**Crystals that contain indium and their calculated effective electron mass and density**

The table lists the effective electron mass and density of 15 crystals that contain indium, all calculated with PBE in VASP 6.6.1.

```
crystal                 electron mass (mₑ)  density (g/cm³)
Al2In3P5 (Imm2)                       0.11            3.828
Al2Ga3In3P8 (P3m1)                    0.12            3.880
GaInP2 (Pca2_1)                       0.07            4.362
Al2In2SbAs2P (C2)                     0.05            4.498
Al3In4BN8 (Cm)                        0.15            5.441
VInO4 (Cmmm)                          0.81            5.454
In4AsPO10 (P1)                        0.56            5.552
YSc2InN4 (R3m)                        0.42            5.717
ZnAl2In2CdO8 (Imm2)                   0.23            5.793
LuScAlInO6 (R3)                       0.41            5.909
AlIn2N3 (Cmc2_1)                      0.12            5.914
AlGa2In3Cu6O12 (P-31m)                0.47            5.932
AlGa2In3N6 (Cm)                       0.08            6.049
GaIn2BiSe6 (R3)                       0.24            6.067
In2BN3 (P6_3mc)                       0.06            6.154
```

Sorting by effective electron mass does not put the density in any recognisable order.